### Gap between filled and empty levels, change in volume per atom and distance to the site's neighbours for a set of sulfur-doped crystals

Listed: gap between filled and empty levels, change in volume per atom and distance to the site's neighbours of 9 sulfur-doped crystals, computed with rev-vdW-DF2 in VASP 6.6.1.

| crystal | crystal structure | defect | gap between filled and empty levels (eV) | change in volume (%) | mean distance to neighbours (Å) |
|---|---|---|---|---|---|
| SbTe | P-3m1 | S-doped, cell of 48 atoms | 0.000 | -0.910 | 3.039 |
| ScGe2SbTe5 | P3m1 | S-doped, cell of 36 atoms | 0.284 | -1.160 | 2.971 |
| GeSb2Te2Se2 | R3m | S-doped, cell of 28 atoms | 0.422 | -0.618 | 2.961 |
| InBr | Cmcm | S-doped, cell of 24 atoms | 0.000 | -4.944 | 2.856 |
| Sc2Ge2Te5 | P-3m1 | S-doped, cell of 36 atoms | 0.702 | -1.521 | 2.808 |
| Ga2TeSe | P6_3mc | S-doped, cell of 32 atoms | 0.390 | -0.765 | 2.434 |
| WMoTe2Se2 | P3m1 | S-doped, cell of 36 atoms | 0.377 | -0.514 | 2.425 |
| MoSe2 | R3m | S-doped, cell of 36 atoms | 0.818 | -0.467 | 2.413 |
| AlBN2 | Cm | S-doped, cell of 32 atoms | 0.000 | 4.704 | 1.872 |

Where the distance to the site's neighbours is larger, the change in volume per atom is usually smaller. Against this trend, the change in volume per atom of S-doped SbTe (-0.910 %) is larger than that of S-doped InBr (-4.944 %), even though the distance to the site's neighbours of S-doped SbTe (3.039 Å) is larger than that of S-doped InBr (2.856 Å). The change in volume per atom ranges from -4.944 % for S-doped InBr to 4.704 % for S-doped AlBN2.